Calculations with PBE in VASP give the volume per atom and effective electron mass shown here. The set holds 12 crystals of three elements.

| crystal | volume per atom (Å³) | electron mass (mₑ) |
|---|---|---|
| Na2NiF6 (Fm-3m) | 12.6 | 1.9 |
| LaNbO4 (Cmmm) | 15.0 | 0.8 |
| Hf3SiO8 (C2/m) | 11.4 | 0.7 |
| MgRh2O4 (spinel) | 11.4 | 0.6 |
| HfPbO3 (I4/m) | 17.6 | 0.4 |
| Mg2Al2O5 (P-1) | 11.2 | 0.4 |
| Al5Sb2P3 (R3m) | 24.3 | 0.4 |
| SiPbO3 (R32) | 12.1 | 0.3 |
| Hf5SiN8 (R-3m) | 12.5 | 0.3 |
| Al4PN3 (Pm) | 12.7 | 0.2 |
| Zn2SnO4 (Pbam) | 12.1 | 0.2 |
| ZnCd2Te3 (Cm) | 33.9 | 0.1 |

The largest volume per atom belongs to ZnCd2Te3 (33.9 Å³). The smallest volume per atom belongs to Mg2Al2O5 (11.2 Å³). Effective electron mass and volume per atom do not follow each other in any clear way in this set. A mean volume per atom of 13.0 Å³ holds for the 7 crystals that contain oxygen. The remaining crystals average 19.2 Å³.